Here we look at 9 crystals of space group Pmm2. Their Young's modulus and bulk modulus were calculated in UPET with PET-MAD-S 1.6, and the table below shows the results.

```
crystal      Young's modulus (GPa)  bulk modulus (GPa)
HfTi2VN4                    446.21              262.06
PtIrW2                      373.98              274.61
AlAuPt10AsP                 164.63              194.67
AlCuSeS                      83.30               76.13
In4SbAsN2                    75.16               78.70
AlInSbP                      72.11               57.73
AlGa3In2Sb6                  63.99               45.96
LaGaPt2Ge                    59.57              111.09
InBSbP                       43.09               67.20
```

As for the bulk modulus, the two ends of the range are marked by PtIrW2 with 274.61 GPa and by AlGa3In2Sb6 with 45.96 GPa. Crystals with a higher Young's modulus tend to have a higher bulk modulus as well. You can see an exception in AlCuSeS and LaGaPt2Ge: AlCuSeS has the higher Young's modulus of the two, 83.30 GPa compared with 59.57 GPa, and still its bulk modulus (76.13 GPa) is lower than that of LaGaPt2Ge (111.09 GPa).